## Exercise: comparing density, band gap and mean nearest-neighbour distance across crystals that contain cadmium

Let us work through a set of 16 crystals that contain cadmium. Their density, band gap and mean nearest-neighbour distance were calculated with GPAW at the MS2 level and are listed below. One column is different: the mean atomic mass is simply taken from the formula of each crystal.

```
crystal             density (g/cm³)  band gap (eV)  mean atomic mass (u)  mean nearest-neighbour distance (Å)
CdTe (wurtzite)                 5.8            1.1                120.00                               2.8104
Cd3Te2Se (P-3m1)                7.3            0.0                111.90                               2.9214
BaCd2As2 (P-3m1)                6.3            0.5                102.40                               2.8502
MgCdTe2 (P-3m1)                 6.1            0.2                 97.98                               2.9787
Al2CdTe4 (I-4)                  5.0            2.2                 96.68                               2.6568
CdAs2 (I4_122)                  5.9            0.6                 87.42                               2.5252
CaCd2As2 (P-3m1)                5.8            0.5                 82.95                               2.7697
Cd5HgS6 (Pm)                    5.2            1.1                 79.58                               2.5444
CdAsP (I2_12_12_1)              5.2            0.8                 72.77                               2.4217
CdSiAs2 (I-42d)                 5.1            1.2                 72.58                               2.4309
CdS (wurtzite)                  4.7            1.5                 72.23                               2.5403
Zn3Cd2HgS6 (Pm)                 5.0            1.4                 67.83                               2.3996
MgCd2SeS2 (P3m1)                4.3            1.9                 65.37                               2.5106
CdZnS2 (P-4m2)                  4.5            1.8                 60.48                               2.3977
CdF2 (fluorite)                 6.4            3.3                 50.14                               2.3324
CdSO4 (I-4)                     3.3            4.0                 34.74                               1.6023
```

Comparing the columns, crystals with a higher mean atomic mass mostly have a smaller band gap. Compare Al2CdTe4 and CdSiAs2. Al2CdTe4 has the higher mean atomic mass, 96.68 u against 72.58 u. But its band gap, 2.2 eV, is larger than the 1.2 eV of CdSiAs2. A useful pair to look at is MgCdTe2 and Al2CdTe4. With a mean atomic mass of 97.98 u and 96.68 u they are close, yet the band gap is 0.2 eV for MgCdTe2 and 2.2 eV for Al2CdTe4. The 5 crystals that contain arsenic have a mean band gap of 0.7 eV. For the others, the mean is 1.7 eV. The largest band gap in the table belongs to CdSO4 (4.0 eV). The smallest belongs to Cd3Te2Se (0.0 eV).